The table lists the gap between filled and empty levels and maximum shift of a host atom of 11 point defects in crystals that contain tungsten, calculated with PBEsol in the unnamed plane-wave code.

\begin{tabular}{lrrrr}
\hline
crystal & crystal structure & defect & gap between filled and empty levels (eV) & max. shift of a host atom (Å) \\
\hline
GaCuW2O8 & P2 & H interstitial, cell of 25 atoms & 0.020 & 0.29 \\
WMoS4 & – & W vacancy, sheet, cell of 35 atoms & 0.118 & 0.05 \\
W4SeS7 & – & S vacancy (site 3 of 3), sheet, cell of 35 atoms & 1.384 & 0.10 \\
WMo2Si6 & C222 & W vacancy, cell of 35 atoms & 0.000 & 0.13 \\
K2WO4 & C2/m & W vacancy, cell of 27 atoms & 1.946 & 1.28 \\
WTeSe & – & W-on-Te antisite, sheet, cell of 36 atoms & 0.000 & 0.18 \\
WTe2 & – & Te vacancy, sheet, cell of 35 atoms & 1.012 & 0.29 \\
WSi2 & P6\_222 & Si vacancy, cell of 26 atoms & 0.000 & 0.19 \\
WSeS & – & W vacancy, sheet, cell of 35 atoms & 0.143 & 0.09 \\
W2MoS6 & – & Mo-on-S antisite (next to 2 Mo and 1 W), sheet, cell of 27 atoms & 0.270 & 0.12 \\
ZnWO4 & P2/c & W interstitial, cell of 25 atoms & 0.023 & 2.51 \\
\hline
\end{tabular}

Extremes of maximum shift of a host atom: maximum 2.51 Å (the W interstitial in ZnWO4), minimum 0.05 Å (the W vacancy in WMoS4). The gap between filled and empty levels does not follow the maximum shift of a host atom in any consistent way here.